# Results for single layers: maximum atomic spin moment and work function

Below: maximum atomic spin moment and work function for 15 single layers, as calculated with rev-vdW-DF2 in VASP 6.6.1.

```
crystal    max. spin moment of an atom (μB)  work function (eV)
TiCl3                                   0.8               5.360
TaCrTe4                                 2.7               4.842
FeBiSbTe4                               3.1               4.603
MnGe2S4                                 2.7               5.772
MnFeCl4                                 4.4               5.769
CoSnCl6                                 2.5               6.524
FeH2O2                                  3.6               2.015
FeNiCl4                                 3.5               5.863
MnPS3                                   4.3               5.397
VS2                                     0.8               6.123
HfVTe2S2                                1.2               5.235
CeTe3                                   0.6               4.961
TiCrTe4                                 2.6               5.091
VFeBr6                                  3.6               5.975
HfCrTe2S2                               2.6               5.422
```

Of the crystals in the table, MnFeCl4 had the largest maximum atomic spin moment (4.4 μB) and CeTe3 the smallest maximum atomic spin moment (0.6 μB). No clear relation between the work function and the maximum atomic spin moment was seen in this table.